### Calculated surface energy and density of states near the Fermi level for films with (100) faces

This table holds calculated surface energy and density of states near the Fermi level for 11 films with (100) faces. The method was r2SCAN, and the program was the unnamed code.

```
crystal,crystal structure,film,surface energy (J/m²),DOS within 0.2 eV of the Fermi level (states/eV per atom)
Nb2Mo3(100),C2/m,6.5 Å,3.2,1.1
IrRu2(100),Immm,6.8 Å,3.1,1.3
V2In(100),I4/mmm,7.9 Å,2.2,1.1
W2MoSi4Ge2(100),Fmm2,6.9 Å,2.2,0.6
AlCoAg(100),I4mm,7.2 Å,2.0,0.8
AlCu3Pt4(100),I4/mmm,5.9 Å,2.0,0.4
NbWO4(100),Cmmm,10.5 Å,1.7,0.5
RuWO4(100),Cmmm,13.6 Å,1.5,0.6
LiTiO2(100),I4_1/amd,4.1 Å,1.1,0.5
TiGe2(100),Fddd,4.9 Å,0.9,0.5
TlCu2Se2(100),I4/mmm,7.6 Å,0.4,0.5
```

Surface energy and density of states near the Fermi level tend to rise together in this table. The tendency fails for AlCu3Pt4(100) and RuWO4(100): surface energy 2.0 J/m² against 1.5 J/m², density of states near the Fermi level 0.4 states/eV per atom against 0.6 states/eV per atom. The crystal with the higher surface energy, AlCu3Pt4(100), has the lower density of states near the Fermi level. The surface energy is highest for Nb2Mo3(100) and lowest for TlCu2Se2(100).